# Calculated effective electron mass and minimum direct gap of crystals that contain zinc

We report the effective electron mass and minimum direct gap of 16 crystals that contain zinc, calculated at the GLLB-SC level with GPAW 26.7.0. The calculations employ structures relaxed in advance with PBEsol.

<table>
<tr><th>crystal</th><th>electron mass (mₑ)</th><th>minimum direct gap (eV)</th></tr>
<tr><td>ZnF2 (P3_121)</td><td>0.62</td><td>7.4</td></tr>
<tr><td>Zn3CdF8 (C2/m)</td><td>0.50</td><td>6.3</td></tr>
<tr><td>MgZn2Be2O5 (Cm)</td><td>0.43</td><td>4.6</td></tr>
<tr><td>ZnSiCS (R3m)</td><td>0.34</td><td>3.1</td></tr>
<tr><td>CaZn2O3 (P3m1)</td><td>0.33</td><td>3.1</td></tr>
<tr><td>Mg6ZnCdO8 (P4/mmm)</td><td>0.32</td><td>4.9</td></tr>
<tr><td>ZnAl2S4 (spinel)</td><td>0.28</td><td>4.0</td></tr>
<tr><td>ZnO (zinc blende)</td><td>0.23</td><td>2.2</td></tr>
<tr><td>Zn3CdS4 (P-43m)</td><td>0.20</td><td>3.2</td></tr>
<tr><td>Zn6SeS5 (P3m1)</td><td>0.19</td><td>2.9</td></tr>
<tr><td>CdZnS2 (P6_3mc)</td><td>0.18</td><td>2.7</td></tr>
<tr><td>ZnCd6S7 (Cm)</td><td>0.17</td><td>2.5</td></tr>
<tr><td>Zn2HgS3 (I-4m2)</td><td>0.16</td><td>2.0</td></tr>
<tr><td>MgZnHg2S4 (P3m1)</td><td>0.15</td><td>1.1</td></tr>
<tr><td>ZnCdSeS (R3m)</td><td>0.14</td><td>2.3</td></tr>
<tr><td>Zn3Te2S (I-4m2)</td><td>0.13</td><td>1.9</td></tr>
</table>

- A larger effective electron mass is, for the most part, accompanied by a larger minimum direct gap.
- ZnO and CdZnS2 run counter to this tendency. The effective electron mass of ZnO (0.23 mₑ) exceeds that of CdZnS2 (0.18 mₑ), whereas the minimum direct gap of ZnO (2.2 eV) is smaller than that of CdZnS2 (2.7 eV).
- Another deviation concerns ZnSiCS and ZnAl2S4. Although the effective electron mass of ZnSiCS is larger (0.34 mₑ versus 0.28 mₑ), its minimum direct gap is smaller (3.1 eV versus 4.0 eV).
- Among the 10 crystals that contain sulfur, the mean effective electron mass is 0.19 mₑ. The remaining crystals have a mean of 0.41 mₑ.
- ZnF2 shows the largest effective electron mass of the set (0.62 mₑ). At the other end lies Zn3Te2S, with 0.13 mₑ.

The synthesisability of all these crystals cannot be assessed from such calculations, and certain of them are known only as hypothetical structures.